Formation energy and band gap computed for crystals of space group Cm

The formation energy and band gap given below for 19 crystals of space group Cm come from calculations with LDA in GPAW. The mean atomic mass listed in the table is taken from the formula rather than from the calculations.

| crystal | formation energy (eV/atom) | band gap (eV) | mean atomic mass (u) |
|---|---|---|---|
| B4PN3 | -0.79 | 1.0 | 14.53 |
| Al2B3P3N2 | -0.51 | 0.0 | 20.73 |
| B4AsP3 | -0.32 | 0.8 | 26.39 |
| SiGe6C3 | 0.45 | 0.0 | 49.99 |
| Co2NiCu | 0.11 | 0.0 | 60.03 |
| ZnCd3S4 | -0.73 | 1.1 | 66.36 |
| Si5Ge3Sn4 | 0.18 | 0.0 | 69.43 |
| AlInSbP | -0.24 | 0.8 | 73.63 |
| ZnSn2SeS2 | -0.55 | 0.2 | 74.32 |
| Zn3CdSe4 | -0.62 | 0.9 | 78.05 |
| NiCuRh2 | 0.09 | 0.0 | 82.01 |
| Al4Ni8Bi3Sb | -0.25 | 0.0 | 82.89 |
| TaNbP2 | -1.09 | 0.0 | 83.95 |
| Ge2Sb2Se5 | -0.21 | 0.0 | 87.07 |
| PdPTe | -0.22 | 0.0 | 88.33 |
| GePbSe3 | -0.17 | 0.0 | 103.35 |
| Cs2Hg2Sb2Se3S3 | -0.58 | 0.9 | 103.63 |
| GaInSb2 | -0.11 | 0.0 | 107.02 |
| InAuSn | -0.24 | 0.0 | 143.50 |

Of all the crystals listed, SiGe6C3 has the highest formation energy (0.45 eV/atom) and TaNbP2 the lowest (-1.09 eV/atom). As a rule, though not in every case, the crystals with a higher formation energy are those with a smaller band gap. AlInSbP and TaNbP2 run against this tendency. Although the formation energy of AlInSbP is higher, -0.24 eV/atom as against -1.09 eV/atom, its band gap (0.8 eV) is larger than that of TaNbP2 (0.0 eV). The mean formation energy is 0.06 eV/atom among the 4 crystals that contain germanium and -0.40 eV/atom among those that do not.